## The volume per atom, density and band gap of crystals that contain gallium as calculated

Calculations with HISS in the unnamed plane-wave code supply the volume per atom, density and band gap of 7 crystals that contain gallium, and the table collects the results.

```
crystal      structure  volume per atom (Å³)  density (g/cm³)  band gap (eV)
Al2Ga4P3N3        P3m1                 14.95              4.3           0.56
Ga2TeSeS            Cc                 27.30              4.6           3.15
ZnGaCuSe3           Cm                 22.15              5.4           1.71
GaInTe2         I4/mcm                 30.63              6.0           0.30
GaNi4Sn2Sb      I4/mmm                 16.67              8.3           0.00
GaCo         CsCl type                 11.19              9.5           0.00
AlGaCu10Hg4       Cmmm                 14.42             11.0           0.00
```

As a tendency, the crystals whose band gap is larger show a lower density, even if a few do not fit. Ga2TeSeS and Al2Ga4P3N3 run against this tendency. Ga2TeSeS has the larger band gap (3.15 eV against 0.56 eV), while its density of 4.6 g/cm³ is higher than the 4.3 g/cm³ of Al2Ga4P3N3.